**Calculated change in volume per atom and distance to the site's neighbours for point defects in crystals that contain fluorine**

We calculated change in volume per atom and distance to the site's neighbours for 8 point defects in crystals that contain fluorine. The method was CHGNet 0.3.0+D3(BJ) and the program was the chgnet package. The results are collected in the table below.

| crystal | crystal structure | defect | change in volume (%) | mean distance to neighbours (Å) |
|---|---|---|---|---|
| BaClF | P4/nmm | Br-doped, cell of 24 atoms | 1.145 | 3.3646 |
| BaAlBO3F2 | P-62c | 16.7% La | -2.502 | 2.7442 |
| BaAgSeF | P4/nmm | Sr-doped, cell of 32 atoms | -1.468 | 2.4836 |
| Na2CaOF2 | P4/mmm | Ag-doped, +1% biaxial strain in the (001) plane, cell of 24 atoms | -1.275 | 2.3678 |
| BaMgF4 | Cmc2_1 | 6.25% Cl | 5.314 | 2.3173 |
| BiF5 | I4/m | Hf-doped, cell of 24 atoms | -4.273 | 2.0200 |
| KMnF3 | cubic perovskite | Al-doped, cell of 40 atoms | -1.091 | 1.8540 |
| AsPN2F4 | Cm | C-doped, cell of 24 atoms | 1.343 | 1.7572 |

Knowing the change in volume per atom of a crystal here tells us little about its distance to the site's neighbours. The two are not clearly related. The distance to the site's neighbours is largest for Br-doped BaClF (3.3646 Å) and smallest for C-doped AsPN2F4 (1.7572 Å). It helps to look at a subset. Among the crystals, 4 contain barium. Their mean distance to the site's neighbours is 2.7274 Å, against 1.9998 Å for the remaining ones.